# Crystals of space group P-6m2 that contain bromine, with computed minimum optical phonon frequency and lattice parameter a

The following values of minimum optical phonon frequency and lattice parameter a were computed for 6 crystals of space group P-6m2 that contain bromine. All calculations were performed with LDA in CP2K.

| crystal | min. optical phonon at Γ (cm⁻¹) | a (Å) |
|---|---|---|
| Zn2PBr | -132 | 4.27 |
| Cd3SnBr8 | -39 | 3.83 |
| Tl3Br2Cl | 29 | 4.34 |
| In3Br2Cl | 32 | 4.18 |
| MoPBr | 37 | 3.17 |
| Ca2PBr | 93 | 4.95 |

At one end of the range lies Ca2PBr, whose minimum optical phonon frequency of 93 cm⁻¹ is the highest in the table. At the other end lies Zn2PBr, with -132 cm⁻¹. The minimum optical phonon frequency and the lattice parameter a appear to vary independently of each other in this set.

Each negative frequency in the table is taken to represent an imaginary mode, and it follows that the structure is not stable in this form.